Calculated formation energy and effective electron mass for crystals of space group C2

The values of formation energy and effective electron mass shown here for 17 crystals of space group C2 were obtained from calculations with PBEsol, run in GPAW. The mean atomic mass is not a result of the calculations, but follows directly from the chemical formula.

```
crystal,formation energy (eV/atom),mean atomic mass (u),electron mass (mₑ)
YHf2InO7,-2.999,61.2,0.544
MgZn4CdSe6,-0.734,72.7,0.102
Y4N3F3,-2.526,45.5,0.578
Li6HS2Cl,-1.114,14.2,0.585
MgZn4CdS6,-0.888,49.2,0.176
ZrSi2GeO8,-2.564,29.0,0.683
Ge2SnO6,-1.552,40.0,0.388
LuScSi2O7,-3.215,35.3,2.081
AuBiP2O7,-1.603,52.7,1.564
K6HS2Cl,-0.947,33.5,0.666
Al3GaAg4Te4Se4,-0.389,88.0,0.094
Na6HS2Cl,-0.916,23.9,0.486
Ga2Au2TeS3,-0.325,94.6,0.136
Si3Ge3N8,-0.593,29.6,0.363
MgGa2Se2S2,-0.837,55.1,0.210
HfSiO4,-2.921,45.1,0.652
HfSi2GeO8,-2.558,36.3,0.625
```

- There is a general tendency for a higher formation energy to go with a smaller effective electron mass.
- The tendency does not hold for AuBiP2O7 and YHf2InO7. Although the formation energy of AuBiP2O7 is higher (−1.603 eV/atom compared with −2.999 eV/atom), its effective electron mass of 1.564 mₑ is larger than the 0.544 mₑ of YHf2InO7.
- No consistent trend in effective electron mass appears in the series Li6HS2Cl 0.585 mₑ, Na6HS2Cl 0.486 mₑ, K6HS2Cl 0.666 mₑ, although only one element changes, each time to the next member of its group.